Below: volume per atom and minimum direct gap for 10 crystals of three elements, as calculated with r2SCAN in VASP 6.6.1. Mean atomic masses were taken from the formulas, not from the calculations.

```json
[
  {"crystal": "Na6BiP", "structure": "P-6m2", "volume per atom (Å³)": 26.8, "minimum direct gap (eV)": 0.37, "mean atomic mass (u)": 47.2},
  {"crystal": "WTeO6", "structure": "P6/mmm", "volume per atom (Å³)": 14.6, "minimum direct gap (eV)": 0.78, "mean atomic mass (u)": 50.9},
  {"crystal": "Cs2PdI6", "structure": "I4/mmm", "volume per atom (Å³)": 42.6, "minimum direct gap (eV)": 0.95, "mean atomic mass (u)": 126.0},
  {"crystal": "KBiO2", "structure": "R-3m", "volume per atom (Å³)": 17.5, "minimum direct gap (eV)": 2.09, "mean atomic mass (u)": 70.0},
  {"crystal": "MgCdTe2", "structure": "I-42d", "volume per atom (Å³)": 34.5, "minimum direct gap (eV)": 2.10, "mean atomic mass (u)": 98.0},
  {"crystal": "GeSb2O6", "structure": "P-31m", "volume per atom (Å³)": 13.1, "minimum direct gap (eV)": 2.35, "mean atomic mass (u)": 45.8},
  {"crystal": "SrCaTe2", "structure": "R-3m", "volume per atom (Å³)": 35.1, "minimum direct gap (eV)": 2.95, "mean atomic mass (u)": 95.7},
  {"crystal": "RbCdBr3", "structure": "P6_3/mmc", "volume per atom (Å³)": 33.9, "minimum direct gap (eV)": 3.43, "mean atomic mass (u)": 87.5},
  {"crystal": "YAgO2", "structure": "R-3m", "volume per atom (Å³)": 16.5, "minimum direct gap (eV)": 3.51, "mean atomic mass (u)": 57.2},
  {"crystal": "K2CaF4", "structure": "I4/mmm", "volume per atom (Å³)": 18.5, "minimum direct gap (eV)": 6.75, "mean atomic mass (u)": 27.8}
]
```

Comparing the mean atomic mass with the minimum direct gap gave no clear pattern for this set. K2CaF4 came out with the largest minimum direct gap (6.75 eV), while Na6BiP had the smallest minimum direct gap (0.37 eV).